**Calculated minimum direct gap, effective hole mass and effective electron mass of crystals of four elements**

The table below lists the minimum direct gap, effective hole mass and effective electron mass of 6 crystals of four elements, calculated with mTASK in VASP. All structures were first relaxed with HSE06 and then used as they were.

| crystal | structure | minimum direct gap (eV) | hole mass (mₑ) | electron mass (mₑ) |
|---|---|---|---|---|
| Cd2Sn2AsP3 | C2 | 1.245 | 0.193 | 0.093 |
| NaAlHg2S4 | I-42m | 2.258 | 0.711 | 0.233 |
| Cd2Si2AsP3 | C2 | 2.283 | 0.311 | 0.353 |
| Mg2SiSnAs4 | I-4 | 2.509 | 0.388 | 0.487 |
| ZnAlPS | R3m | 3.788 | 0.427 | 0.370 |
| ZrAl2PbO6 | R32 | 3.832 | 1.324 | 1.344 |

ZrAl2PbO6 has the largest minimum direct gap in the table, 3.832 eV, and Cd2Sn2AsP3 the smallest, 1.245 eV. As a rule, the effective electron mass tends to be larger where the minimum direct gap is larger. Against the tendency, the effective electron mass of ZnAlPS is smaller than that of Mg2SiSnAs4 (0.370 mₑ against 0.487 mₑ), even though ZnAlPS has the larger minimum direct gap (3.788 eV against 2.509 eV). Compare ZnAlPS (minimum direct gap 3.788 eV, effective electron mass 0.370 mₑ) with ZrAl2PbO6 (minimum direct gap 3.832 eV, effective electron mass 1.344 mₑ): close in the first, clearly apart in the second. If we take only the 3 crystals that contain aluminium, the mean minimum direct gap is 3.293 eV, compared with 2.012 eV for the remaining ones.